# How sheets that contain tellurium compare in band gap, ionisation energy, mean nearest-neighbour distance and electron affinity

The table below lists the band gap, ionisation energy, mean nearest-neighbour distance and electron affinity of 8 sheets that contain tellurium, all calculated with r2SCAN+rVV10 in VASP 6.6.1.

| crystal | form | band gap (eV) | ionisation energy (eV) | mean nearest-neighbour distance (Å) | electron affinity (eV) |
|---|---|---|---|---|---|
| CdMoTeO6 | single layer | 3.581 | 8.3 | 1.861 | 4.71 |
| PbBi2Te4 | single layer | 1.313 | 5.6 | 3.130 | 4.30 |
| PbPTe3 | single layer | 1.337 | 5.4 | 2.576 | 4.02 |
| SiTe2 | 2 layers | 1.349 | 5.3 | 2.519 | 3.95 |
| Sb4Te3Se3 | single layer | 0.406 | 5.2 | 2.866 | 4.75 |
| MoTe2 | turned 180°, Te over a hollow | 1.149 | 5.1 | 2.724 | 3.94 |
| WTe2 | 3 layers | 1.104 | 4.8 | 2.721 | 3.74 |
| SnTe | single layer | 0.930 | 4.2 | 2.901 | 3.29 |

No other crystal in the table reaches the ionisation energy of CdMoTeO6, 8.3 eV, and none falls below that of SnTe, 4.2 eV. Sorting the table by ionisation energy reveals a broad trend: crystals with a higher ionisation energy mostly have a larger electron affinity too. PbBi2Te4 and Sb4Te3Se3 do not fit the pattern. The ionisation energy of PbBi2Te4, 5.6 eV, is higher than that of Sb4Te3Se3, 5.2 eV, but its electron affinity is smaller: 4.30 eV versus 4.75 eV.